# Films with (100) faces that contain copper: surface energy and mean nearest-neighbour distance

Calculations with EAM, run in LAMMPS, supply the surface energy and mean nearest-neighbour distance of the 13 films with (100) faces that contain copper in the table.

```json
[
  {"crystal": "TiAl2Cu(100)", "crystal structure": "Imm2", "film": "5.5 Å", "surface energy (J/m²)": 1.356, "mean nearest-neighbour distance (Å)": 2.6752},
  {"crystal": "Al6Cu(100)", "crystal structure": "C2/m", "film": "16.8 Å", "surface energy (J/m²)": 0.950, "mean nearest-neighbour distance (Å)": 2.6282},
  {"crystal": "TiCu(100)", "crystal structure": "P4/nmm", "film": "9.4 Å", "surface energy (J/m²)": 1.690, "mean nearest-neighbour distance (Å)": 2.6030},
  {"crystal": "CoCuAg2(100)", "crystal structure": "Ama2", "film": "8.6 Å", "surface energy (J/m²)": 1.119, "mean nearest-neighbour distance (Å)": 2.5917},
  {"crystal": "TiCu2Mo(100)", "crystal structure": "Pmn2_1", "film": "4.4 Å", "surface energy (J/m²)": 1.427, "mean nearest-neighbour distance (Å)": 2.5544},
  {"crystal": "Al4Cu3(100)", "crystal structure": "C2/m", "film": "8.8 Å", "surface energy (J/m²)": 1.217, "mean nearest-neighbour distance (Å)": 2.5522},
  {"crystal": "Co2Cu4Ag(100)", "crystal structure": "C2/m", "film": "5.3 Å", "surface energy (J/m²)": 1.834, "mean nearest-neighbour distance (Å)": 2.5341},
  {"crystal": "AlCu(100)", "crystal structure": "C2/m", "film": "6.0 Å", "surface energy (J/m²)": 1.542, "mean nearest-neighbour distance (Å)": 2.5226},
  {"crystal": "NiCu6(100)", "crystal structure": "C2/m", "film": "8.3 Å", "surface energy (J/m²)": 2.217, "mean nearest-neighbour distance (Å)": 2.5196},
  {"crystal": "NiCu2(100)", "crystal structure": "C2/m", "film": "7.6 Å", "surface energy (J/m²)": 2.594, "mean nearest-neighbour distance (Å)": 2.5032},
  {"crystal": "NiCu(100)", "crystal structure": "C2/m", "film": "9.9 Å", "surface energy (J/m²)": 1.864, "mean nearest-neighbour distance (Å)": 2.4844},
  {"crystal": "CoNiCu(100)", "crystal structure": "Imm2", "film": "3.7 Å", "surface energy (J/m²)": 2.048, "mean nearest-neighbour distance (Å)": 2.4630},
  {"crystal": "Cu3Pt(100)", "crystal structure": "P2/m", "film": "4.2 Å", "surface energy (J/m²)": 2.497, "mean nearest-neighbour distance (Å)": 2.3894}
]
```

The mean nearest-neighbour distance and the surface energy mostly move in opposite directions in this table. Compare TiCu(100) with Al4Cu3(100): the mean nearest-neighbour distance of TiCu(100), 2.6030 Å, exceeds that of Al4Cu3(100), 2.5522 Å, yet the surface energy of TiCu(100), 1.690 J/m², is higher than the 1.217 J/m² of Al4Cu3(100).

At the top of the range in mean nearest-neighbour distance stands TiAl2Cu(100) with 2.6752 Å. At the bottom stands Cu3Pt(100) with 2.3894 Å. AlCu(100) and NiCu6(100) have nearly the same mean nearest-neighbour distance, 2.5226 Å and 2.5196 Å, but their surface energy differs clearly: 1.542 J/m² against 2.217 J/m².